The table lists the density of states near the Fermi level and substitution energy of 16 point defects in crystals that contain silicon. All values were calculated with r2SCAN in VASP.

```
crystal,crystal structure,defect,DOS within 0.4 eV of the Fermi level (states/eV per atom),substitution energy (eV)
BaLaAuSi3,Amm2,"As-doped, cell of 24 atoms",0.4,-0.9
Si2GeC,Pmm2,"B-doped, cell of 32 atoms",0.1,-0.7
ZrWMo2Si4,Pmm2,"Ta-doped, cell of 32 atoms",0.5,-0.5
Hf2SiC,Imm2,"B-doped, cell of 32 atoms",0.6,-0.5
Si3GeC2,Cmc2_1,"P-doped, cell of 24 atoms",0.2,-0.5
CoNiPdSi6,P3m1,"Pt-doped, cell of 36 atoms",0.2,-0.2
BaPdSiGe2,I4mm,"Sn-doped, cell of 25 atoms",0.3,0.1
V3Si,Pm-3n,"Fe-doped, cell of 32 atoms",1.1,0.1
TiPt3Si4,Pm,"Zn-doped, cell of 32 atoms",0.4,0.2
Li2Si,R-3m,"In-doped, cell of 24 atoms",0.2,0.3
Si2Ge3C,P3m1,"Al-doped, cell of 24 atoms",0.1,0.3
Si7C,P-4m2,"B-doped, cell of 32 atoms",0.1,1.6
CoSi,CsCl type,"Cu-doped, cell of 32 atoms",0.5,1.9
NiIr2RuSi8,Cmmm,"Ga-doped, cell of 24 atoms",0.3,2.6
NbReSi,P-62m,"Sb-doped, cell of 27 atoms",0.4,2.8
WSi2,I4/mmm,"Mo-doped, cell of 27 atoms",0.3,3.6
```

Here the substitution energy does not follow the density of states near the Fermi level in any clear pattern. Mo-doped WSi2 has the highest substitution energy in the table, at 3.6 eV. As-doped BaLaAuSi3 has the lowest, at -0.9 eV.

Each defect is neutral. Its energy assumes that atoms go to or come from the pure elements.